# Calculated minimum direct gaps of crystals of space group R-3m

The table covers 11 crystals of space group R-3m. Its columns give the minimum direct gaps, as calculated with PW91 in FLEUR. Before the calculations, all structures were relaxed with PBEsol. Unlike the other values, the mean atomic mass follows directly from the formula.

```
crystal   mean atomic mass (u)  minimum direct gap (eV)
Pb5Se2S3                129.01                    0.270
CdPbSe2                 119.39                    0.748
RhAgO2                   60.69                    0.767
ScAgS2                   54.24                    1.626
GaInN2                   53.14                    0.686
CuRhO2                   49.61                    1.100
ScInN2                   46.95                    2.618
NaRhO2                   39.47                    1.462
ScGaN2                   35.67                    2.909
LiScS2                   29.00                    2.410
Sc4AlN5                  27.68                    1.303
```

The mean atomic mass and the minimum direct gap tend to move in opposite directions. A higher mean atomic mass usually goes with a smaller minimum direct gap. The tendency does not hold for ScInN2 and Sc4AlN5. The mean atomic mass of ScInN2 is higher: 46.95 u against 27.68 u. But its minimum direct gap is larger: 2.618 eV against 1.303 eV. The mean minimum direct gap is 2.173 eV for the 5 crystals that contain scandium. It is 0.839 eV for the rest. The minimum direct gap ranges from 0.270 eV for Pb5Se2S3 to 2.909 eV for ScGaN2.